Exercise: product of resistivity and mean free path, Drude plasma energy and density of crystals of space group Pmm2 that contain molybdenum

The product of resistivity and mean free path, Drude plasma energy and density of 8 crystals of space group Pmm2 that contain molybdenum are given below. These values come from calculations with r2SCAN in the unnamed code.

```
crystal  resistivity × mean free path (×10⁻¹⁶ Ω m²)  Drude plasma energy (eV)  density (g/cm³)
PtIrWMo                                       10.08                     5.510           18.501
AgIrWMo                                       10.07                     4.815           15.701
PtRhMo2                                        8.52                     6.056           13.757
NiPtMo2                                        9.10                     5.034           13.088
CuIrMo2                                        8.98                     5.266           13.074
CuPtMo2                                       11.40                     4.798           12.942
WMoC2                                         21.24                     3.632           12.151
Mo2SiC                                        12.46                     4.377            7.504
```

There is a general trend between the Drude plasma energy and the density. It is not strict, but a higher Drude plasma energy mostly means a higher density. An exception to the trend: CuIrMo2 has a higher Drude plasma energy than AgIrWMo (5.266 eV against 4.815 eV), but a lower density (13.074 g/cm³ against 15.701 g/cm³).